Calculations with PBE in CP2K 2026.2 give the formation energy, mean nearest-neighbour distance and density shown here. The set holds 18 crystals of space group Immm.

| crystal | formation energy (eV/atom) | mean nearest-neighbour distance (Å) | density (g/cm³) |
|---|---|---|---|
| AlSb | 0.0586 | 2.855 | 5.2 |
| Ni2Mo | -0.0845 | 2.555 | 9.5 |
| InSbSe3 | -0.2141 | 2.848 | 6.0 |
| Co2PdSi6 | -0.3181 | 2.345 | 5.2 |
| CoNi4Si10 | -0.3467 | 2.329 | 4.8 |
| ZrNbGe2 | -0.4257 | 2.711 | 7.4 |
| ZrNbSi2 | -0.4555 | 2.656 | 5.8 |
| TiNbSi2 | -0.4655 | 2.587 | 5.3 |
| Hf2NbC3 | -0.9412 | 2.285 | 11.2 |
| Hf2Nb3CN4 | -1.2612 | 2.226 | 10.3 |
| Ti2MoN3 | -1.2747 | 2.113 | 6.6 |
| HfNb2N3 | -1.3170 | 2.198 | 10.0 |
| Zr2Ti3N5 | -1.7681 | 2.160 | 6.2 |
| Hf2Ti3N5 | -1.8373 | 2.152 | 9.1 |
| Sr2CuO3 | -2.0784 | 2.166 | 5.2 |
| Hf2NbWO8 | -2.7686 | 2.034 | 8.7 |
| Ti3SiO8 | -2.8452 | 1.870 | 4.2 |
| Hf2TiO6 | -3.2565 | 2.130 | 9.0 |

Mean nearest-neighbour distance and formation energy tend to move together. Where the mean nearest-neighbour distance is larger, the formation energy is mostly higher. One exception is Sr2CuO3 compared with Ti2MoN3. The mean nearest-neighbour distance of Sr2CuO3 is larger (2.166 Å against 2.113 Å). Its formation energy, -2.0784 eV/atom, is still lower than the -1.2747 eV/atom of Ti2MoN3. Split the table in two. The 4 crystals that contain oxygen average -2.7372 eV/atom in formation energy, the others -0.7608 eV/atom.

PBE usually gives volumes slightly larger than measured. Densities are therefore slightly too low.